# Computed change in volume per atom, substitution energy and distance to the site's neighbours for tin-doped crystals

The table that follows reports the change in volume per atom, substitution energy and distance to the site's neighbours of 7 tin-doped crystals, each calculated with PBEsol in the unnamed plane-wave code.

| crystal | crystal structure | defect | change in volume (%) | substitution energy (eV) | mean distance to neighbours (Å) |
|---|---|---|---|---|---|
| AlIn5Sb2P4 | P3m1 | Sn-doped, cell of 36 atoms | -0.3 | 0.4 | 2.720 |
| InTe | rock salt | Sn-doped, cell of 32 atoms | 0.4 | 0.1 | 3.100 |
| Th2GaH4 | I4/mcm | Sn-doped, cell of 42 atoms | 1.0 | -0.4 | 3.166 |
| LaGa2PtIr | Cmme | Sn-doped, cell of 30 atoms | 1.4 | 0.6 | 2.606 |
| NbP | I4_1md | Sn-doped, cell of 36 atoms | 1.7 | 3.3 | 2.672 |
| Al3NiCuPt | R3m | Sn-doped, cell of 24 atoms | 1.8 | 0.2 | 2.754 |
| AlFeCo2 | Heusler | Sn-doped, cell of 32 atoms | 2.0 | 1.4 | 2.513 |

The distance to the site's neighbours and the substitution energy largely run against each other, so a larger distance to the site's neighbours mostly comes with a lower substitution energy. An exception is Sn-doped NbP: its distance to the site's neighbours is larger than that of Sn-doped LaGa2PtIr (2.672 Å against 2.606 Å), yet its substitution energy is higher (3.3 eV against 0.6 eV). The substitution energy ranges from -0.4 eV for Sn-doped Th2GaH4 up to 3.3 eV for Sn-doped NbP. All defects considered are neutral, with energies given for atoms exchanged with the pure elements.